Calculated effective electron mass and band gap for crystals that contain bromine

The effective electron mass and band gap in the following table were computed in GPAW 26.7.0 with LDA, for 10 crystals that contain bromine. Before these calculations, the structures had been relaxed with rev-vdW-DF2. The mean atomic mass column does not come from the calculations but from the chemical formula.

| crystal | structure | mean atomic mass (u) | electron mass (mₑ) | band gap (eV) |
|---|---|---|---|---|
| CrFeBr3Cl3 | R3 | 56.74 | 2.8 | 0.30 |
| Co2Br5Cl | Amm2 | 69.10 | 1.2 | 0.52 |
| CoBr2Cl | Cmcm | 63.55 | 1.1 | 0.49 |
| MoSiBr4N2 | Amm2 | 58.96 | 1.1 | 1.38 |
| AuBr3 | P2_1/c | 109.17 | 0.9 | 0.42 |
| SeBr | Aea2 | 79.44 | 0.7 | 0.72 |
| SnPbBr4 | C2/m | 107.59 | 0.4 | 1.92 |
| SnPbI2Br2 | Pm | 123.25 | 0.4 | 1.63 |
| BaGeBr4 | P4/nmm | 88.26 | 0.4 | 2.17 |
| SnPbBr4 | P2/m | 107.59 | 0.4 | 1.81 |

Looking down the columns, the crystals with the larger effective electron mass usually have the smaller band gap. Co2Br5Cl and AuBr3 go against this. The effective electron mass of Co2Br5Cl is larger (1.2 mₑ against 0.9 mₑ), but its band gap is larger than that of AuBr3 (0.52 eV against 0.42 eV). These results don't settle whether the crystals can be made. Some of them exist only on paper.